Below, 8 crystals that contain tin are compared by their volume per atom, bulk modulus, longitudinal speed of sound and transverse speed of sound. Every entry is a calculated result, obtained with MACE-MPA-0 in MACE.

<table>
<tr><th>crystal</th><th>volume per atom (Å³)</th><th>bulk modulus (GPa)</th><th>longitudinal speed of sound (km/s)</th><th>transverse speed of sound (km/s)</th></tr>
<tr><td>HfSnTe4 (I-4)</td><td>39.6</td><td>9.93</td><td>1.8</td><td>1.08</td></tr>
<tr><td>BeSnPb2Te4 (P2/m)</td><td>31.0</td><td>30.60</td><td>2.7</td><td>1.42</td></tr>
<tr><td>SrSn2Pb (P4/mmm)</td><td>30.1</td><td>35.01</td><td>2.8</td><td>1.58</td></tr>
<tr><td>RbKSn2O3 (R-3m)</td><td>24.5</td><td>20.99</td><td>3.3</td><td>2.01</td></tr>
<tr><td>Cu5AgSn2 (Pm)</td><td>15.3</td><td>96.27</td><td>3.8</td><td>1.74</td></tr>
<tr><td>Ba3Zr2SnO9 (P-3m1)</td><td>15.1</td><td>142.92</td><td>6.4</td><td>3.65</td></tr>
<tr><td>NiCu4AgSn2 (Pm)</td><td>14.9</td><td>106.84</td><td>4.1</td><td>1.89</td></tr>
<tr><td>Co3Ni4Sn4 (P3m1)</td><td>14.6</td><td>143.60</td><td>4.6</td><td>1.96</td></tr>
</table>

Crystals with a higher bulk modulus tend to have a smaller volume per atom. The tendency does not hold for BeSnPb2Te4 and RbKSn2O3: BeSnPb2Te4 has the higher bulk modulus, 30.60 GPa against 20.99 GPa, but a larger volume per atom, 31.0 Å³ against 24.5 Å³. The bulk modulus ranges from 9.93 GPa for HfSnTe4 to 143.60 GPa for Co3Ni4Sn4.